Electron affinity, minimum direct gap and ionisation energy for a set of films that contain gallium

This table collects calculated electron affinity, minimum direct gap and ionisation energy for 13 films that contain gallium. The calculations were carried out in GPAW 26.7.0 with PBE0@PBE. The geometries come from an earlier relaxation with PBEsol.

| crystal | crystal structure | film | electron affinity (eV) | minimum direct gap (eV) | ionisation energy (eV) |
|---|---|---|---|---|---|
| GaAlN2(11-20) | R3m | 7.8 Å | 3.024 | 3.915 | 6.93 |
| Ga3AlN4(11-20) | P3m1 | 4.7 Å | 3.332 | 3.428 | 6.76 |
| AlGa2AsP2(010) | Cm | 7.8 Å | 3.592 | 2.766 | 6.16 |
| Al2GaAs3(11-20) | P3m1 | 6.0 Å | 4.484 | 1.787 | 5.99 |
| Li3Al2GaO6(100) | C2/m | 8.7 Å | 1.878 | 4.884 | 6.76 |
| GaInN2(11-20) | – | 8 Å, In at the surface | 4.129 | 2.374 | 6.50 |
| AlGaInSb2P(110) | C222_1 | 5.7 Å | 3.282 | 2.026 | 5.11 |
| Ga3As2P(11-20) | P3m1 | 5.9 Å | 4.343 | 1.929 | 5.87 |
| Ga5In3As2N10(11-20) | – | 8 Å, As at the surface | 3.307 | 2.753 | 6.06 |
| AlGaB2N4(010) | Cm | 5.7 Å | 2.154 | 4.474 | 6.63 |
| GaPO4(100) | I-4 | 9.9 Å | 4.323 | 5.951 | 10.27 |
| GaInTeS(100) | Pmn2_1 | 4.1 Å | 4.332 | 2.017 | 5.99 |
| Ga2Se3(010) | Cc | 5.8 Å | 3.513 | 3.300 | 6.51 |

Crystals whose minimum direct gap is larger mostly turn out to have a higher ionisation energy as well. AlGaInSb2P(110) and Al2GaAs3(11-20) are a case where the tendency fails, since AlGaInSb2P(110) has the larger minimum direct gap (2.026 eV compared with 1.787 eV) but an ionisation energy that is lower (5.11 eV compared with 5.99 eV). Taking the 4 crystals that contain indium on their own gives a mean minimum direct gap of 2.292 eV, while the rest of the table averages 3.604 eV. GaPO4(100) comes out with the largest minimum direct gap in the table, 5.951 eV, whilst Al2GaAs3(11-20) has the smallest minimum direct gap, 1.787 eV.